The table lists the density, volume per atom and net spin moment per atom of 10 crystals that contain niobium, calculated with rev-vdW-DF2 in VASP.

\begin{tabular}{lrrrr}
\hline
crystal & structure & density (g/cm³) & volume per atom (Å³) & net moment per atom (μB) \\
\hline
NbMnCl6 & P-31m & 3.1 & 24.38 & 0.5 \\
TaNbCr2Se8 & Pm & 6.5 & 21.54 & 0.4 \\
NbMnS4 & Amm2 & 4.2 & 18.02 & 0.0 \\
NbVSe2S2 & P3m1 & 5.2 & 19.38 & 0.1 \\
NbMnI6 & P-31m & 5.4 & 35.00 & 0.5 \\
NbCrSe4 & Pmn2\_1 & 6.0 & 21.36 & 0.4 \\
NbFeS4 & P-6m2 & 4.4 & 17.58 & 0.2 \\
NbFeSe4 & P-6m2 & 6.3 & 20.29 & 0.3 \\
NbMnBr6 & P-31m & 4.6 & 28.57 & 0.5 \\
NbVSe4 & R3m & 6.2 & 20.54 & 0.1 \\
\hline
\end{tabular}

NbMnI6 has the largest volume per atom of all entries, 35.00 Å³, while NbFeS4 has the smallest volume per atom, 17.58 Å³. In general, the volume per atom is larger where the net spin moment per atom is larger. NbFeS4 and NbVSe2S2 do not follow this trend. NbFeS4 has the larger net spin moment per atom (0.2 μB against 0.1 μB), but its volume per atom is smaller (17.58 Å³ against 19.38 Å³).